# Results for crystals that contain zinc: band gaps

The table lists the band gaps of 9 crystals that contain zinc, calculated with PBEsol+D3(BJ) in Quantum ESPRESSO. The calculations use geometries relaxed earlier with PBEsol. No calculation is needed for the mean atomic mass, which is fixed by the formula.

```
crystal,mean atomic mass (u),band gap (eV)
MgZn3S4 (P3m1),43.6,2.3
ZnCd2S3 (Imm2),64.4,1.2
Zn4TeSe3 (Pmm2),78.3,0.9
Mg3ZnSe4 (C2/m),56.8,0.8
Zn6TeSeS4 (P3m1),60.6,0.2
Zn2CuO3 (I4/mmm),40.4,0.0
ZnCdO2 (P3m1),52.4,0.0
HgZnTe2 (P4/mmm),130.3,0.0
ZnAlAuO4 (R3m),50.5,0.0
```

No consistent trend links the band gap to the mean atomic mass across these crystals. Of the crystals listed, 3 contain sulfur. Their mean band gap is 1.2 eV, while the others average 0.3 eV.